This brief covers 10 crystals that contain manganese. Their net spin moment per atom and density of states near the Fermi level were calculated with PBEsol, run in SIESTA. Whether each of these crystals can actually be made is not settled by such calculations. Some are known only on paper.

| crystal | net moment per atom (μB) | DOS within 0.2 eV of the Fermi level (states/eV per atom) |
|---|---|---|
| MnCoPd3Pt3 (P-4m2) | 0.929 | 1.26 |
| MnCoPt2 (P3m1) | 1.457 | 1.07 |
| MnFeNiPd (Pmmm) | 1.795 | 1.02 |
| MnCo (CsCl type) | 1.995 | 0.88 |
| LaMnCu2 (P4/mmm) | 0.980 | 0.70 |
| MnAlSn (P4/nmm) | 0.680 | 0.55 |
| SrMnNiAs2 (I-4m2) | 0.591 | 0.54 |
| MnO2 (fluorite) | 1.000 | 0.34 |
| MnB2 (P6/mmm) | 0.585 | 0.31 |
| MnZnBe4 (F-43m) | 0.448 | 0.31 |

Crystals that contain cobalt (3 in the table) average 1.07 states/eV per atom in density of states near the Fermi level, and the rest 0.54 states/eV per atom. As a tendency, a larger net spin moment per atom goes with a higher density of states near the Fermi level. Compare MnCo with MnCoPd3Pt3: the net spin moment per atom is 1.995 μB against 0.929 μB, so larger for MnCo, while the density of states near the Fermi level of MnCo is lower, 0.88 states/eV per atom against 1.26 states/eV per atom.